Crystals that contain oxygen: calculated band gaps

Below are calculated values of the band gaps for 8 crystals that contain oxygen, obtained with PBEsol in GPAW 26.7.0. Each structure was first relaxed with PBE, and these calculations started from the result. Unlike the other columns, the mean atomic mass comes straight from the chemical formula and was not calculated. Band gaps calculated with PBEsol are usually smaller than measured ones.

| crystal | band gap (eV) | mean atomic mass (u) |
|---|---|---|
| Si3SnO8 (R3m) | 3.1 | 27.58 |
| MgZnO2 (Pmmn) | 1.8 | 30.42 |
| Si2GeSnO8 (Pm) | 2.0 | 31.29 |
| YTaSiGeO8 (I-4m2) | 3.3 | 41.55 |
| WMoO4 (P2_1/c) | 0.0 | 57.30 |
| Ta2NbWO8 (C2/m) | 0.0 | 63.89 |
| BaYAu2O5 (P4/mmm) | 0.0 | 77.80 |
| InPb2BiO6 (Fm-3m) | 0.0 | 83.42 |

As a rule, though not in every case, the crystals with a larger band gap are those with a lower mean atomic mass. A counterexample is YTaSiGeO8, whose band gap (3.3 eV) is larger than that of MgZnO2 (1.8 eV) but whose mean atomic mass (41.55 u) is higher than the value for MgZnO2 (30.42 u).